For 10 films that contain titanium, the surface energy and mean nearest-neighbour distance below were computed with MACE-MPA-0 using MACE.

```
crystal          crystal structure    film  surface energy (J/m²)  mean nearest-neighbour distance (Å)
Ti3Al2Ga(001)                 P2/m  13.9 Å                  1.577                                 2.76
ZrTiVN3(11-20)                P3m1   6.1 Å                  2.000                                 2.01
LaTiTaO6(11-20)               P312   7.9 Å                  1.090                                 1.96
Ti2CrN3(10-10)               P-3m1   7.8 Å                  2.436                                 1.95
TiAl2(100)                    Cmmm   5.9 Å                  1.703                                 2.74
TiRuO4(010)                   Cmmm   9.9 Å                  0.438                                 1.93
ZrTi5N6(010)                  C2/m   9.2 Å                  2.600                                 2.06
TiSi2(010)                    Fddd  12.3 Å                  2.004                                 2.54
HfTiN(010)                    Cmmm  15.0 Å                  2.333                                 2.12
Ti2Cu(001)                  I4/mmm  21.2 Å                  2.221                                 2.70
```

The mean nearest-neighbour distance ranges from 1.93 Å for TiRuO4(010) to 2.76 Å for Ti3Al2Ga(001). No clear link between mean nearest-neighbour distance and surface energy appears in these values. With mean nearest-neighbour distance 1.96 Å for LaTiTaO6(11-20) and 1.95 Å for Ti2CrN3(10-10), the two are close, yet their surface energies differ clearly: 1.090 J/m² against 2.436 J/m².